Listed here are 6 crystals that contain beryllium with their volume per atom and density, as calculated with PBE in VASP. Of the quantities listed, only the mean atomic mass is not a calculated value, because it is given by the formula.

| crystal | structure | volume per atom (Å³) | density (g/cm³) | mean atomic mass (u) |
|---|---|---|---|---|
| Ta2BeP4 | P4/mmm | 14.6 | 8.045 | 71 |
| BeTe3 | Fm-3m | 24.6 | 6.609 | 98 |
| BeTe3 | C2 | 29.7 | 5.478 | 98 |
| LaBe | CsCl type | 23.2 | 5.296 | 74 |
| Be3CdO4 | P6/mmm | 10.5 | 4.014 | 25 |
| LiBe | P4/mmm | 11.0 | 1.202 | 8 |

I find the largest volume per atom for BeTe3 (C2) and the smallest for Be3CdO4, at 29.7 Å³ and 10.5 Å³ respectively. A larger volume per atom mostly goes with a higher mean atomic mass in this table. Compare LiBe and Be3CdO4. Although the volume per atom of LiBe (11.0 Å³) is larger than that of Be3CdO4 (10.5 Å³), the mean atomic mass of LiBe (8 u) is lower than that of Be3CdO4 (25 u). Because PBE usually overestimates volumes slightly, the densities it gives are slightly too low.